**Table of volume per atom and density for crystals of space group Pm-3m that contain beryllium**

The volume per atom and density of 15 crystals of space group Pm-3m that contain beryllium are given below. These values come from calculations with PBE in VASP 6.6.1.

```
crystal  volume per atom (Å³)  density (g/cm³)
BeNi3C                  10.12             6.47
Be                      10.28             1.46
Be6Ge                   16.72             1.80
TaBe3Al                 17.58             4.44
Be3Te4                  20.76             6.14
Be3BiAs                 20.74             4.98
BePd3B                  13.71             8.21
Cs2Be3                  53.90             1.80
Y3Be2                   27.27             3.47
Sr3Be4                  36.14             1.96
Be3Rh4                  12.24             8.50
ZnBe3Se                 15.15             3.76
Be6N                    10.08             1.60
Be3Te2                  21.96             4.27
Be3GeO                   9.60             4.00
```

Does the volume per atom follow the density? For these crystals, no clear pattern emerges. The density follows from two numbers. One is the mean atomic mass in u. The other is the volume per atom in Å³. Their ratio, times 1.6605, gives the density in g/cm³. The highest density in the table belongs to Be3Rh4, at 8.50 g/cm³. The lowest belongs to Be, at 1.46 g/cm³.